I ran 11 point defects in crystals that contain indium through tblite 0.8.0 at the GFN1-xTB level. The table gives their maximum shift of a host atom and outward shift of the neighbours.

```
crystal,crystal structure,defect,max. shift of a host atom (Å),mean outward shift of neighbours (Å)
Al3Ga2InAs2P4,P1,"In-on-Al antisite (site 3 of 3), cell of 36 atoms",0.2,0.2
Al2InP3,Imm2,"Al vacancy, cell of 29 atoms",0.1,0.0
Ga5InAs5P,Cm,"Ga vacancy (site 3 of 5), cell of 35 atoms",0.1,-0.1
Al2In3As4P,R3m,"P-on-As antisite (next to 1 Al and 3 In), cell of 30 atoms",0.5,-0.1
AlInAsP,R3m,"P-on-In antisite, cell of 28 atoms",0.3,-0.1
YGa9In2N12,P1,"N vacancy (site 12 of 12), cell of 23 atoms",0.3,-0.2
In3AsP2,P3m1,"In vacancy (site 6 of 6), cell of 35 atoms",0.6,-0.3
In2AsP,P-4m2,"P-on-In antisite, cell of 32 atoms",0.5,-0.3
AlInP2,P-4m2,"P vacancy (next to 4 In), −1% biaxial strain in the (001) plane, cell of 31 atoms",0.4,-0.4
In5As2P3,Cm,"P vacancy (site 1 of 3), cell of 29 atoms",1.0,-0.4
In4AsN3,P-43m,"As vacancy, cell of 31 atoms",0.4,-0.4
```

If you sort by maximum shift of a host atom, the outward shift of the neighbours mostly drops as you go. A larger maximum shift of a host atom tends to mean a smaller outward shift of the neighbours. The In vacancy in In3AsP2 and the P vacancy in AlInP2 go against this. The In vacancy in In3AsP2 has the larger maximum shift of a host atom of the two (0.6 Å against 0.4 Å), but its outward shift of the neighbours is larger: -0.3 Å against -0.4 Å. I split the table. The 3 crystals that contain gallium average 0.2 Å in maximum shift of a host atom. The remaining ones average 0.5 Å.